In this exercise we work with 13 crystals of space group Cc, whose volume per atom, transverse speed of sound and Poisson's ratio were computed at the MACE-MPA-0 level in MACE. Mean atomic masses need no calculation of this kind, since they follow from the formula.

\begin{tabular}{lrrrr}
\hline
crystal & volume per atom (Å³) & transverse speed of sound (km/s) & mean atomic mass (u) & Poisson's ratio \\
\hline
Ca2MgS3 & 28.5 & 2.31 & 33.4 & 0.3874 \\
CuAgAsS3 & 20.9 & 1.83 & 57.1 & 0.3504 \\
BaGa2O4 & 16.5 & 2.59 & 48.7 & 0.3014 \\
ScIn2N3 & 15.6 & 2.83 & 52.8 & 0.3260 \\
Lu4NbAlO10 & 14.2 & 2.47 & 61.2 & 0.2893 \\
Si3Sn3N8 & 13.7 & 3.50 & 39.5 & 0.3144 \\
ScAlInN3 & 13.5 & 3.38 & 38.1 & 0.3171 \\
ScInO3 & 12.2 & 3.42 & 41.6 & 0.3092 \\
TaSbO5 & 12.2 & 3.28 & 54.7 & 0.2358 \\
Mg2SiSnO6 & 12.0 & 3.45 & 29.1 & 0.2565 \\
ScAl2N3 & 11.5 & 4.83 & 23.5 & 0.2830 \\
Mg2SiGeO6 & 11.0 & 4.28 & 24.5 & 0.2251 \\
Ti2N2O & 10.7 & 4.57 & 27.9 & 0.3034 \\
\hline
\end{tabular}

As a rule, though not without exceptions, a higher Poisson's ratio goes together with a larger volume per atom in this table. Against the tendency, Ti2N2O combines a higher Poisson's ratio than TaSbO5 (0.3034 against 0.2358) with a volume per atom that is smaller (10.7 Å³ against 12.2 Å³). Of all entries, Ca2MgS3 shows the highest Poisson's ratio (0.3874), while Mg2SiGeO6 shows the lowest (0.2251). If only the 7 crystals that contain oxygen are taken, the mean Poisson's ratio is 0.2744. Without them it is 0.3297.